Notes on point defects in crystals that contain silicon: distance to the site's neighbours, change in volume per atom and gap between filled and empty levels

Calculations with HSE06 in the unnamed code give the distance to the site's neighbours, change in volume per atom and gap between filled and empty levels of 9 point defects in crystals that contain silicon. The table collects the results.

```
crystal      crystal structure                      defect  mean distance to neighbours (Å)  change in volume (%)  gap between filled and empty levels (eV)
CdCuAgSiTe4                I-4  Au-doped, cell of 40 atoms                           2.7567                  -1.0                                       0.0
SiS2                     I-42d  Ga-doped, cell of 24 atoms                           2.2795                   0.4                                       0.1
BaSi2                     Pnma   F-doped, cell of 24 atoms                           2.5745                   0.4                                       0.6
Si2N2O                  Cmc2_1                    8.33% Sb                           2.4261                   1.9                                       2.0
In2Si2O7                  C2/m  Ti-doped, cell of 44 atoms                           2.0838                  -1.1                                       2.2
SiO2                     I-42d  Fe-doped, cell of 24 atoms                           1.7526                   0.7                                       2.2
Si3N4                   P6_3/m                    4.17% Pb                           2.0421                   2.5                                       4.3
Ca2SiO4                 I4/mmm                       5% Se                           2.3192                   8.7                                       5.2
MgSiO3                    Pnma  Se-doped, cell of 40 atoms                           2.2770                   6.3                                       5.5
```

On the whole, the gap between filled and empty levels is larger where the change in volume per atom is larger. This is a tendency, not a law. Compare Ga-doped SiS2 and Ti-doped In2Si2O7. The change in volume per atom of Ga-doped SiS2 is larger, at 0.4 % against -1.1 %. Yet its gap between filled and empty levels is smaller: 0.1 eV against 2.2 eV. At the top of the range lies Ca2SiO4 with 5% Se, with a change in volume per atom of 8.7 %. At the bottom lies Ti-doped In2Si2O7, with -1.1 %.